For 19 crystals that contain tungsten, the shear modulus and longitudinal speed of sound were calculated with PET-OMat-S using UPET, and the results are given below.

| crystal | structure | shear modulus (GPa) | longitudinal speed of sound (km/s) |
|---|---|---|---|
| VW2CN2 | Amm2 | 206.01 | 7.0 |
| TaWMo2N4 | Amm2 | 165.36 | 6.9 |
| W2SiGeO8 | Cmm2 | 109.72 | 6.9 |
| TaWCN | Pmm2 | 246.75 | 6.8 |
| NbWMo2Si2C2 | P3m1 | 115.32 | 6.7 |
| Ta2VW3C6 | Cm | 195.43 | 6.6 |
| VWSi2Ge2 | Amm2 | 124.46 | 6.3 |
| Ta2W3CN4 | P3m1 | 185.56 | 6.2 |
| TaW5N6 | Pm | 146.87 | 6.0 |
| TaW2Si3Ge3 | I4mm | 135.16 | 5.8 |
| Ta5Nb2WC6 | Pm | 106.08 | 5.6 |
| Hf3WO8 | Amm2 | 101.45 | 5.4 |
| RuW3N4 | P3m1 | 68.35 | 5.3 |
| TiWGe | P-62m | 71.39 | 5.1 |
| CoCuW2 | P4/mmm | 80.54 | 4.7 |
| AlW4S8 | F-43m | 40.73 | 4.5 |
| HfWSi | P3m1 | 49.64 | 4.3 |
| HfW | Cmmm | 43.61 | 3.7 |
| Ag6WSiO8 | R3 | 11.48 | 3.1 |

TaWCN has the highest shear modulus, 246.75 GPa, while Ag6WSiO8 has the lowest, 11.48 GPa. The longitudinal speed of sound and the shear modulus tend to rise together: a higher longitudinal speed of sound usually goes with a higher shear modulus. W2SiGeO8 and Ta2W3CN4 go against this tendency. The longitudinal speed of sound of W2SiGeO8 is higher (6.9 km/s against 6.2 km/s), yet its shear modulus is lower: 109.72 GPa against 185.56 GPa. Another case runs against the trend: NbWMo2Si2C2 has a higher longitudinal speed of sound than TaW5N6 (6.7 km/s and 6.0 km/s), but the shear modulus of NbWMo2Si2C2 is lower, with 115.32 GPa against 146.87 GPa. W2SiGeO8 and TaWCN have nearly the same longitudinal speed of sound, 6.9 km/s and 6.8 km/s, but clearly different shear moduli, 109.72 GPa and 246.75 GPa.